The table lists maximum zone-centre phonon frequency without LO shift, density and minimum optical phonon frequency for 6 crystals that contain oxygen, calculated with revPBE+D3(BJ) in VASP.

| crystal | structure | max. phonon at Γ, no LO shift (cm⁻¹) | density (g/cm³) | min. optical phonon at Γ (cm⁻¹) |
|---|---|---|---|---|
| InCuO2 | P6_3/mmc | 696 | 6.27 | 32.10 |
| SiGeO4 | Cmmm | 882 | 5.20 | 169.80 |
| Ca3PbO | Pm-3m | 297 | 5.17 | 107.34 |
| Ca3SnO | Pm-3m | 309 | 3.90 | 124.29 |
| Ca3GeO | Pm-3m | 361 | 3.42 | 102.69 |
| BaCa3O | Pm-3m | 218 | 3.10 | -144.45 |

The density is highest for InCuO2, at 6.27 g/cm³, and lowest for BaCa3O, at 3.10 g/cm³. By and large, the crystals with the higher maximum zone-centre phonon frequency without LO shift are also those with the higher density.

Ca3GeO and Ca3PbO break the pattern. The maximum zone-centre phonon frequency without LO shift of Ca3GeO is higher (361 cm⁻¹ against 297 cm⁻¹), but its density is lower (3.42 g/cm³ against 5.17 g/cm³). Replacing one element by its heavier group neighbours raises the density each time: Ca3GeO 3.42 g/cm³, Ca3SnO 3.90 g/cm³, Ca3PbO 5.17 g/cm³. In this table, a frequency below zero marks an imaginary mode and thus a structure that is not stable in this form.